# Computed band gap, longitudinal speed of sound and Young's modulus of selected crystals that contain fluorine

The table lists the band gap, longitudinal speed of sound and Young's modulus of 9 crystals that contain fluorine, calculated with PBEsol in the unnamed plane-wave code.

```
crystal      structure  band gap (eV)  longitudinal speed of sound (km/s)  Young's modulus (GPa)
MgZnF4          I4_1md          4.614                               6.293                    112
Sr2Ti2P2OF2     I4/mmm          0.000                               5.962                    124
ZnF2              Pbcn          3.564                               5.429                     90
Ca2ClF3            R3m          5.957                               5.340                     61
Ba3In2O5F2      I4/mmm          1.828                               4.777                     98
ThNa2F6          P-62m          6.668                               3.923                     60
Ba2CuO2F          R-3m          2.240                               3.641                     37
HgF2          fluorite          0.799                               3.594                     41
Cs2LiGaH5F          Cm          1.717                               2.784                     26
```

The band gap ranges from 0.000 eV for Sr2Ti2P2OF2 to 6.668 eV for ThNa2F6. For these crystals, knowing the longitudinal speed of sound says little about the band gap. Grouping the crystals shows that the 3 which contain oxygen reach a mean band gap of 1.356 eV, against 3.886 eV for the others.